The table below lists 9 crystals of space group Cm with their formation energy and volume per atom. All of these values come from rev-vdW-DF2 calculations run in VASP 6.6.1.

| crystal | formation energy (eV/atom) | volume per atom (Å³) |
|---|---|---|
| GeSnSb4Te8 | -0.140 | 32.002 |
| TiWMo2Te8 | -0.267 | 25.550 |
| W2Mo2Te6SeS | -0.283 | 23.933 |
| GeSnBi4Se8 | -0.359 | 28.042 |
| Al3B3SbN5 | -0.563 | 14.876 |
| In5BiS9 | -0.621 | 23.287 |
| W3Se2S4 | -0.824 | 18.863 |
| Hf2TeSeS2 | -1.389 | 25.206 |
| Mg2GePbO4 | -1.969 | 12.889 |

In general, a larger volume per atom comes with a higher formation energy in this table, with some exceptions. One pair that breaks the pattern is Hf2TeSeS2 and Al3B3SbN5. The volume per atom of Hf2TeSeS2 is 25.206 Å³ and that of Al3B3SbN5 is 14.876 Å³, yet the formation energy of Hf2TeSeS2, -1.389 eV/atom, is lower than the -0.563 eV/atom of Al3B3SbN5. The volume per atom is largest for GeSnSb4Te8 (32.002 Å³) and smallest for Mg2GePbO4 (12.889 Å³). Group the crystals into those that contain tellurium, 4 of them, and the others. The mean volume per atom is 26.673 Å³ for the first group and 19.591 Å³ for the second.